For 14 crystals that contain tantalum, we calculated the densities of states near the Fermi level with revPBE, running Quantum ESPRESSO 7.5. Here is what came out. For the geometry, we relied on structures relaxed earlier with PBEsol. We did not calculate the mean atomic mass. It is simply worked out from the formula.

```
crystal     structure  mean atomic mass (u)  DOS within 0.2 eV of the Fermi level (states/eV per atom)
Ba2TaBiO6      P4/mmm                 76.06                                                       0.10
Ba2TaSbO6      P4/mmm                 67.34                                                       0.11
TaSiC2           P3m1                 58.26                                                       0.21
HfTaC2         P4/nmm                 95.87                                                       0.22
ZrTaC2         P4/nmm                 74.05                                                       0.23
Ta2V2CrN5        P3m1                 58.58                                                       0.24
TaNbC2         P4/mmm                 74.47                                                       0.34
TaSiC2           Pmm2                 58.26                                                       0.34
Ta4MoC5          R-3m                 87.98                                                       0.36
HfTa3N4          R-3m                 97.17                                                       0.36
Ta5CN4           R-3m                 97.28                                                       0.37
TaCrN2           R-3m                 65.24                                                       0.50
LiTaNCl         P-6m2                 59.34                                                       0.52
TiTaAl3Co3       Pmm2                 60.82                                                       0.90
```

Knowing the density of states near the Fermi level of a crystal in this table tells us little about its mean atomic mass. TiTaAl3Co3 comes out on top for density of states near the Fermi level with 0.90 states/eV per atom, while Ba2TaBiO6 sits at the bottom with 0.10 states/eV per atom.